Lattice parameter a, formation energy and density for a set of crystals of space group C2/m that contain ruthenium

Calculations with LDA, performed in SIESTA, provide the lattice parameter a, formation energy and density of the 7 crystals of space group C2/m that contain ruthenium gathered in the following table. Unlike the other columns, the mean atomic mass is fixed by the formula and needs no calculation.

```
crystal    a (Å)  formation energy (eV/atom)  mean atomic mass (u)  density (g/cm³)
ZrRu3N4     9.47                     -0.5309                 56.31            9.450
RuSe4      11.69                     -0.1589                 83.39            6.758
Al4CuRu     8.78                     -0.3729                 45.42            5.585
Sr2RuSnO6   9.66                     -2.4106                 49.10            6.547
ZrRuN2     13.40                     -1.3601                 55.08            8.904
NiRuSi4    12.40                     -0.4515                 45.35            5.579
HfIrRu2O8   9.05                     -1.9671                 58.40            9.073
```

The density does not follow the lattice parameter a in any recognizable way across these crystals. The largest lattice parameter a in the table belongs to ZrRuN2 (13.40 Å), and the smallest to Al4CuRu (8.78 Å).